# Computed density and mean nearest-neighbour distance for crystals with the zinc-blende structure that contain phosphorus

Here are 7 crystals with the zinc-blende structure that contain phosphorus. We calculated their density and mean nearest-neighbour distance with PET-MAD-S 1.6, using UPET. The mean atomic mass isn't a calculated result. It follows straight from the formula.

```
crystal  density (g/cm³)  mean atomic mass (u)  mean nearest-neighbour distance (Å)
GaP                4.135                    50                                 2.36
SnP                4.184                    75                                 2.68
NbP                4.747                    62                                 2.41
YP                 3.203                    60                                 2.72
InP                4.706                    73                                 2.56
AlP                2.345                    29                                 2.37
BP                 2.965                    21                                 1.97
```

Put the mean nearest-neighbour distance next to the mean atomic mass. Mostly, when one goes up, so does the other. Here's an exception. The mean nearest-neighbour distance of YP, 2.72 Å, is larger than the 2.56 Å of InP. Even so, the mean atomic mass of YP is lower: 60 u, where InP has 73 u. For the mean nearest-neighbour distance, the two ends are YP at 2.72 Å and BP at 1.97 Å. Look at BP 1.97 Å, AlP 2.37 Å, GaP 2.36 Å, InP 2.56 Å. One element walking down its group. The mean nearest-neighbour distance changes direction along the way.